### Outward shift of the neighbours, defect formation energy and density of states near the Fermi level of thorium vacancies

The table below lists the outward shift of the neighbours, defect formation energy and density of states near the Fermi level of 11 thorium vacancies, calculated with r2SCAN in the unnamed code.

| crystal | crystal structure | defect | mean outward shift of neighbours (Å) | defect formation energy (eV) | DOS within 0.4 eV of the Fermi level (states/eV per atom) |
|---|---|---|---|---|---|
| Th2Ga | I4/mcm | Th vacancy, cell of 23 atoms | 0.0 | 3.06 | 1.1 |
| ThAlRh | P-62m | Th vacancy, cell of 26 atoms | 0.0 | 3.90 | 0.7 |
| ThSc3As4 | Pm-3m | Th vacancy, cell of 31 atoms | -0.1 | 4.13 | 0.2 |
| ThCu2H2 | P6/mmm | Th vacancy, cell of 29 atoms | 0.1 | 4.50 | 0.4 |
| ThGa | Pnma | Th vacancy (site 2 of 2), cell of 31 atoms | 0.0 | 2.19 | 0.8 |
| ThSi2 | I4_1/amd | Th vacancy, cell of 29 atoms | 0.0 | 3.69 | 0.6 |
| ThRu3B2 | P6/mmm | Th vacancy, cell of 35 atoms | 0.0 | 3.11 | 0.6 |
| Th3HfPd12 | P-3m1 | Th vacancy (site 1 of 2), cell of 31 atoms | -0.1 | 4.62 | 0.3 |
| ThGaIr | P-62m | Th vacancy, cell of 26 atoms | 0.0 | 4.41 | 0.6 |
| ThTiB4 | Cmmm | Th vacancy, cell of 23 atoms | 0.0 | 5.78 | 0.3 |
| ThCu2 | P6/mmm | Th vacancy, cell of 35 atoms | 0.0 | 3.03 | 0.7 |

Crystals with a higher density of states near the Fermi level generally had a lower defect formation energy. The Th vacancy in ThAlRh and the Th vacancy in ThRu3B2 went against this trend. The Th vacancy in ThAlRh had the higher density of states near the Fermi level of the two (0.7 states/eV per atom against 0.6 states/eV per atom), yet its defect formation energy was higher: 3.90 eV against 3.11 eV. Another departure from the tendency was recorded for the Th vacancy in ThCu2H2 against the Th vacancy in ThSc3As4. Although the Th vacancy in ThCu2H2 had the higher density of states near the Fermi level of the two (0.4 states/eV per atom versus 0.2 states/eV per atom), its defect formation energy was higher than that of the Th vacancy in ThSc3As4 (4.50 eV versus 4.13 eV).

Defect energies were computed for neutral defects, with atoms exchanged against the pure elements.